### Calculated Young's modulus, elastic constant C44 and elastic constant C11 of crystals that contain nitrogen

This table lists the Young's modulus, elastic constant C44 and elastic constant C11 of 8 crystals that contain nitrogen. All values were calculated with PET-OMAD-S in UPET.

| crystal | structure | Young's modulus (GPa) | C44 (GPa) | C11 (GPa) |
|---|---|---|---|---|
| Ba2NCl | R-3m | 46.94 | 20.1 | 65.5 |
| NaSbN2 | R-3m | 175.24 | 40.5 | 296.5 |
| Al3Ga2AsN4 | R3m | 156.74 | 54.1 | 217.7 |
| ZrSiGe4N8 | R3m | 303.79 | 99.3 | 427.9 |
| TiTaN | P31m | 310.86 | 132.3 | 383.2 |
| Ti3WN4 | P-3m1 | 431.30 | 156.2 | 490.1 |
| Sc2AlGaN4 | P4/mmm | 382.97 | 165.3 | 473.6 |
| HfSi5N8 | F-43m | 340.60 | 190.3 | 384.1 |

For Ti3WN4 the Young's modulus is 431.30 GPa. No crystal in the table goes above that. For Ba2NCl it is 46.94 GPa, and none goes below. A rough rule holds in this set. A higher elastic constant C11 tends to come with a higher Young's modulus. Treat it as a tendency only. The trend does not hold for every pair. Compare ZrSiGe4N8 with TiTaN. The elastic constant C11 of ZrSiGe4N8 is 427.9 GPa, that of TiTaN is 383.2 GPa. But the Young's modulus of ZrSiGe4N8 is lower, at 303.79 GPa against 310.86 GPa.